Crystals that contain lutetium: volume per atom and density

Here are calculated values for 8 crystals that contain lutetium, covering volume per atom and density, obtained with PET-OMAD-S using UPET. The mean atomic mass does not depend on the calculations at all, as it is fixed by the formula.

```
crystal   structure  volume per atom (Å³)  mean atomic mass (u)  density (g/cm³)
LuAuSn       P6_3mc                22.093                 163.5             12.3
LuRuB         P-62m                13.657                  95.6             11.6
LuPd2Sb     Heusler                18.403                 127.4             11.5
Lu2HfB6        R-3m                10.310                  65.9             10.6
LuScAlN3       Imm2                10.814                  48.2              7.4
LuYO3      P6_3/mmc                14.840                  62.4              7.0
LuF3          P-3m1                13.963                  58.0              6.9
LuS        wurtzite                25.043                 103.5              6.9
```

The volume per atom is largest for LuS, at 25.043 Å³, and smallest for Lu2HfB6, at 10.310 Å³. There is a general tendency for the mean atomic mass to be higher where the volume per atom is larger, with some exceptions. One pair that goes against the trend is LuYO3 and LuRuB. The volume per atom is 14.840 Å³ for LuYO3 and 13.657 Å³ for LuRuB, while the mean atomic mass is 62.4 u and 95.6 u, so the mean atomic mass of LuYO3 is lower despite its larger volume per atom.